Computed elastic constant C44, bulk modulus and formation energy for crystals that contain zirconium

For 16 crystals that contain zirconium, the elastic constant C44, bulk modulus and formation energy come from calculations with MACE-MPA-0 in MACE. The table collects them.

```
crystal	C44 (GPa)	bulk modulus (GPa)	formation energy (eV/atom)
Zr2AlBiTe2 (P-4m2)	55.32	79.31	-0.6255
ScZrAg6 (P-6m2)	35.19	85.08	-0.0930
Zr2InB (P6_3/mmc)	54.59	96.13	-0.4736
Zr4CoCu (I422)	23.32	112.48	-0.1751
ZrHfSn2O6 (R3m)	36.49	115.81	-2.6412
BaSrZrPbO6 (P4_2/mmc)	58.96	128.05	-2.5823
MgZr2N3Cl (P4/mmm)	27.82	150.79	-1.4734
ZrTaPb2O6 (P4/mmm)	46.42	152.61	-2.3884
ZrGe2SnO6 (P4/mmm)	38.26	157.47	-1.6261
ZrCo2H4 (I4_1/a)	61.45	167.22	-0.2685
Zr3CN (R32)	88.39	185.64	-1.1072
ZrMoN2 (R-3m)	125.54	224.84	-0.9001
Zr2SiN4 (spinel)	121.43	231.48	-1.1944
ZrOs (CsCl type)	98.17	235.48	-0.5241
ZrHfN2 (P4/nmm)	103.55	263.74	-1.7816
ZrHfTaN3 (P-3m1)	135.97	294.23	-1.5229
```

ZrHfTaN3 has the highest bulk modulus in the table, 294.23 GPa. Zr2AlBiTe2 has the lowest, 79.31 GPa. The bulk modulus and the elastic constant C44 tend to rise together. A higher bulk modulus usually comes with a higher elastic constant C44. MgZr2N3Cl and Zr2AlBiTe2 go against this. MgZr2N3Cl has a higher bulk modulus (150.79 GPa against 79.31 GPa), yet its elastic constant C44 is lower (27.82 GPa against 55.32 GPa). ZrGe2SnO6 and BaSrZrPbO6 form one more exception. The bulk modulus is higher for ZrGe2SnO6 (157.47 GPa) than for BaSrZrPbO6 (128.05 GPa). The elastic constant C44, however, is lower for ZrGe2SnO6. It is 38.26 GPa, compared with 58.96 GPa for BaSrZrPbO6. The mean bulk modulus is 225.12 GPa for the 6 crystals that contain nitrogen, and 132.96 GPa for the others.